Listed below are 7 point defects in crystals that contain zinc with their outward shift of the neighbours, maximum shift of a host atom and defect formation energy. These are calculated values, obtained with PBE in Quantum ESPRESSO.

```
crystal     crystal structure                                               defect  mean outward shift of neighbours (Å)  max. shift of a host atom (Å)  defect formation energy (eV)
MgZn5O6                  P3m1           Zn vacancy (site 3 of 5), cell of 35 atoms                                 0.277                           0.37                           5.4
MgZn7O8                  P3m1           Zn vacancy (site 4 of 7), cell of 47 atoms                                 0.248                           0.25                           5.3
Zn4CdHgTe6               P3m1    Hg-on-Te antisite (site 1 of 6), cell of 36 atoms                                 0.089                           0.28                           2.7
Zn2CdO3                  P3m1           Cd vacancy (site 2 of 2), cell of 35 atoms                                 0.071                           0.24                           4.3
ZnCdHgS3                 P3m1                  Cd-on-Hg antisite, cell of 24 atoms                                -0.018                           0.02                          -1.0
Zn4Te2SeS                Amm2  Zn vacancy (next to 2 S and 2 Te), cell of 31 atoms                                -0.040                           0.21                           2.3
ZnCd3S4                 P-43m                         Cd vacancy, cell of 31 atoms                                -0.085                           0.11                           3.9
```

Crystals with a larger maximum shift of a host atom tend, on the whole, to have a larger outward shift of the neighbours as well. An exception can be seen in the Hg-on-Te antisite in Zn4CdHgTe6, whose maximum shift of a host atom (0.28 Å) is larger than that of the Zn vacancy in MgZn7O8 (0.25 Å), while its outward shift of the neighbours (0.089 Å) is smaller than that of the Zn vacancy in MgZn7O8 (0.248 Å).

The defects in question are neutral. In computing their energies, atoms are taken to be exchanged with the pure elements.